## Band gap and volume per atom for crystals of space group Imma that contain aluminium

The data cover 15 crystals of space group Imma that contain aluminium. Their band gap and volume per atom were computed in the unnamed plane-wave code at the PBEsol level.

<table>
<tr><th>crystal</th><th>band gap (eV)</th><th>volume per atom (Å³)</th></tr>
<tr><td>YAl4</td><td>0.0</td><td>18.624</td></tr>
<tr><td>TbAl4</td><td>0.0</td><td>18.424</td></tr>
<tr><td>ScAlGa</td><td>0.0</td><td>17.213</td></tr>
<tr><td>TiAlCu</td><td>0.0</td><td>14.203</td></tr>
<tr><td>TaAlCu</td><td>0.0</td><td>14.152</td></tr>
<tr><td>AlCuMo</td><td>0.0</td><td>13.299</td></tr>
<tr><td>AlCuW</td><td>0.0</td><td>13.222</td></tr>
<tr><td>LuZr2AlO7</td><td>1.0</td><td>11.864</td></tr>
<tr><td>Na2AlNiF7</td><td>1.4</td><td>11.774</td></tr>
<tr><td>ZnAlInO4</td><td>2.1</td><td>11.072</td></tr>
<tr><td>LaAlO3</td><td>3.7</td><td>10.795</td></tr>
<tr><td>ScZnAlO4</td><td>3.4</td><td>10.592</td></tr>
<tr><td>YAlO3</td><td>4.4</td><td>10.074</td></tr>
<tr><td>MgAlGaO4</td><td>3.9</td><td>9.976</td></tr>
<tr><td>ZnAlGaO4</td><td>3.2</td><td>9.909</td></tr>
</table>

The volume per atom mostly falls as the band gap rises. Crystals with a larger band gap usually show a smaller volume per atom. LaAlO3 and ZnAlGaO4 form an exception. The band gap of LaAlO3 is 3.7 eV, against 3.2 eV for ZnAlGaO4. The volume per atom of LaAlO3 is 10.795 Å³, which is larger than the 9.909 Å³ of ZnAlGaO4. The PBEsol band gaps tend to be smaller than measured band gaps.